The table below lists the defect formation energy and gap between filled and empty levels of 9 selenium vacancies. I calculated all values with PBEsol in GPAW.

```
crystal       crystal structure                                      defect  defect formation energy (eV)  gap between filled and empty levels (eV)
Cd3Hg3TeSe5                P3m1  Se vacancy (site 5 of 5), cell of 35 atoms                          1.72                                       0.0
Sn4Se3S5                     Cm  Se vacancy (site 2 of 2), cell of 23 atoms                          1.42                                       0.0
Sn4Pb2Se3S3                  Pm  Se vacancy (site 3 of 3), cell of 23 atoms                          2.29                                       0.0
MnGeP2Se6                     –         Se vacancy, sheet, cell of 29 atoms                          0.63                                       0.3
GaCuSe2                   I-42d                Se vacancy, cell of 31 atoms                          2.56                                       0.4
MgHgTeSe                    R3m                Se vacancy, cell of 27 atoms                          2.36                                       0.7
Mg2Zn4Te3Se3               P3m1  Se vacancy (site 2 of 3), cell of 35 atoms                          3.15                                       1.0
Zn3SeS2                     R3m                Se vacancy, cell of 23 atoms                          3.39                                       1.3
Cd4Se3S                   P-43m                Se vacancy, cell of 31 atoms                          2.94                                       1.4
```

Crystals with a larger gap between filled and empty levels mostly have a higher defect formation energy as well. The tendency does not hold for the Se vacancy in MnGeP2Se6 and the Se vacancy in Cd3Hg3TeSe5: although the gap between filled and empty levels of the Se vacancy in MnGeP2Se6 (0.3 eV) is larger than that of the Se vacancy in Cd3Hg3TeSe5 (0.0 eV), the defect formation energy of the Se vacancy in MnGeP2Se6 (0.63 eV) is lower than that of the Se vacancy in Cd3Hg3TeSe5 (1.72 eV). The defect formation energy ranges from 0.63 eV for the Se vacancy in MnGeP2Se6 up to 3.39 eV for the Se vacancy in Zn3SeS2. The defect energies are for neutral defects, with atoms exchanged with the pure elements.